The table lists the lattice parameter a and density of 15 crystals with the half-Heusler structure, calculated with MACE-MPA-0 in MACE.

```
crystal   a (Å)  density (g/cm³)
GdAuSn   6.7873           10.046
ScPdSb   6.3680            7.026
YAuSn    6.7499            8.738
TiOsTe   6.1461           10.462
TiMoSi   5.9145            5.519
AlGaAu   6.1129            8.540
ScPtSb   6.3761            9.271
TiFeTe   5.8105            7.832
LiTbBi   6.6491            8.470
TiPtSi   5.9033            8.751
ZrCoAs   5.8405            7.504
ZrPtGe   6.1953           10.026
CeSeO    6.3623            6.063
MgAgSb   6.5820            5.915
ScAuGe   6.2713            8.471
```

The lattice parameter a ranges from 5.8105 Å for TiFeTe to 6.7873 Å for GdAuSn. Across these entries, lattice parameter a and density vary without a clear connection. For ScPtSb and CeSeO, the lattice parameter a is close (6.3761 Å, 6.3623 Å), while the density is not (9.271 g/cm³, 6.063 g/cm³).